In this exercise we work with 10 crystals of space group Fm-3m that contain oxygen, whose band gaps were computed at the PBE level in GPAW. Before these calculations, all structures were relaxed with a different method, PBEsol. Only the mean atomic mass was obtained without calculation, simply from the formula. With PBE, calculated band gaps usually come out smaller than the measured values.

\begin{tabular}{lrr}
\hline
crystal & mean atomic mass (u) & band gap (eV) \\
\hline
Ca2ZrSnO6 & 39 & 3.861 \\
BaCaZr2O6 & 46 & 3.276 \\
Ca2ZrPbO6 & 47 & 3.010 \\
BaCaTi2O6 & 37 & 1.893 \\
BaTi2PbO6 & 54 & 1.884 \\
BaCaSn2O6 & 51 & 1.291 \\
PbAsO3 & 66 & 0.552 \\
Ba2TiNbO6 & 51 & 0.000 \\
Sr2ReWO6 & 64 & 0.000 \\
HfRuSn2O6 & 61 & 0.000 \\
\hline
\end{tabular}

If the rows are compared pairwise, the one with the larger band gap usually has the lower mean atomic mass. BaCaZr2O6 runs against this trend. Its band gap is larger than that of BaCaTi2O6 (3.276 eV against 1.893 eV), yet its mean atomic mass is higher (46 u against 37 u). PbAsO3 and Ba2TiNbO6 do not follow the tendency either. Here PbAsO3 has the larger band gap, at 0.552 eV against 0.000 eV for Ba2TiNbO6, while its mean atomic mass is higher, with 66 u against 51 u. Similar band gap does not guarantee similar mean atomic mass, as BaCaTi2O6 (1.893 eV, 37 u) and BaTi2PbO6 (1.884 eV, 54 u) show. Averaged over the 3 crystals that contain zirconium, the band gap comes to 3.382 eV, compared with 0.803 eV for the rest.